The table below lists the outward shift of the neighbours, defect formation energy and maximum shift of a host atom of 13 point defects in crystals that contain silicon, calculated with PET-OMat-S in UPET.

| crystal | crystal structure | defect | mean outward shift of neighbours (Å) | defect formation energy (eV) | max. shift of a host atom (Å) |
|---|---|---|---|---|---|
| TiTaSiGe | Pmm2 | Ti-on-Ta antisite, cell of 32 atoms | −0.02 | −0.66 | 0.308 |
| Si3Ge3C2 | P3m1 | Si-on-Ge antisite (next to 1 Ge and 3 Si), cell of 32 atoms | −0.03 | −0.24 | 0.037 |
| LaIrSi3 | I4mm | Ir-on-Si antisite (5-fold site), cell of 25 atoms | −0.03 | −0.12 | 0.075 |
| Si5C | P2/m | C vacancy, cell of 23 atoms | 0.29 | 0.29 | 1.783 |
| NiPdSi2 | Pmn2_1 | Si vacancy (site 2 of 2), cell of 31 atoms | 0.01 | 0.80 | 0.170 |
| Ta2SiGe | Pmm2 | Ta-on-Ge antisite, cell of 32 atoms | 0.00 | 0.81 | 0.196 |
| Mg4SiGe | R-3m | Si vacancy, +1.6% biaxial strain in the (0001) plane, cell of 23 atoms | 0.00 | 1.82 | 0.081 |
| Si5Ge3Sn2 | Cm | Sn vacancy (next to 4 Ge), cell of 29 atoms | −0.43 | 2.07 | 0.558 |
| ZrSi | Cmcm | Si vacancy, cell of 23 atoms | −0.02 | 2.46 | 0.079 |
| Zr3W2Si3 | P6_3/mcm | Si vacancy, cell of 31 atoms | −0.03 | 2.87 | 0.434 |
| Ti4Pt4SiGe3 | Amm2 | Ti vacancy (site 2 of 3), cell of 23 atoms | 0.01 | 3.73 | 0.031 |
| ZrTa2Si6 | C222 | Zr vacancy, cell of 35 atoms | −0.10 | 3.83 | 0.148 |
| Si7SnC8 | Cm | Si vacancy (site 2 of 7), cell of 31 atoms | 0.45 | 6.99 | 0.758 |

In this set, knowing the maximum shift of a host atom of a crystal says little about its outward shift of the neighbours. Splitting the table, the 3 crystals that contain carbon average 0.859 Å in maximum shift of a host atom, while the remaining ones average 0.208 Å.